**Calculated net spin moments per atom of crystals that contain chromium**

We report here the net spin moments per atom of 13 crystals that contain chromium, as calculated at the HSE06 level in the unnamed code. The structures were not relaxed in this step but had already been optimised with PBEsol. Unlike the other columns, the mean atomic mass is obtained from the formula rather than from the calculations.

| crystal | structure | mean atomic mass (u) | net moment per atom (μB) |
|---|---|---|---|
| CrTe | NiAs type | 90 | 1.99 |
| MgCr2O4 | spinel | 27 | 0.86 |
| ZrCrN2 | P4/mmm | 43 | 0.75 |
| Cr2CuO4 | spinel | 33 | 0.71 |
| CrPt3 | Cu3Au type | 159 | 0.66 |
| ZrCrCN | P4/mmm | 42 | 0.66 |
| CrInO3 | Pnma | 43 | 0.60 |
| TiCrO4 | Pmn2_1 | 27 | 0.33 |
| CrMoCN | P3m1 | 43 | 0.28 |
| MnCrSe2 | P-3m1 | 66 | 0.25 |
| ZrTi5CrN7 | I4mm | 34 | 0.17 |
| NbCrAs2Cl2 | P2/m | 61 | 0.00 |
| CrMo3N4 | P-3m1 | 49 | 0.00 |

The data show no consistent trend linking the mean atomic mass to the net spin moment per atom.